# Table of net spin moment per atom, formation energy, density and volume per atom for crystals that contain hafnium

For 7 crystals that contain hafnium, net spin moment per atom, formation energy, density and volume per atom were calculated with r2SCAN using VASP. The results are given below.

```
crystal      structure  net moment per atom (μB)  formation energy (eV/atom)  density (g/cm³)  volume per atom (Å³)
HfV3O8            C2/m                     0.250                      -2.922              6.1                 10.43
HfCrN2           P-3m1                     0.617                      -1.160             10.1                 10.59
HfTi2TaO8         Imm2                     0.083                      -3.395              7.1                 11.39
HfTi2VO8          C222                     0.083                      -3.278              5.3                 11.90
BaHfFe2O6          R32                     1.000                      -2.375              7.2                 12.07
HfTa2VO8          C222                     0.229                      -3.159              7.6                 13.06
HfFe2      cubic Laves                     1.215                      -0.262             11.2                 14.38
```

The data show a tendency for a higher density to go with a higher formation energy. The tendency does not hold for HfTi2TaO8 compared with HfV3O8. Although the density of HfTi2TaO8 is higher (7.1 g/cm³ against 6.1 g/cm³), its formation energy, -3.395 eV/atom, is lower than the -2.922 eV/atom of HfV3O8.

Calculations of this kind do not show whether all of these crystals can be made. Some of them exist only on paper.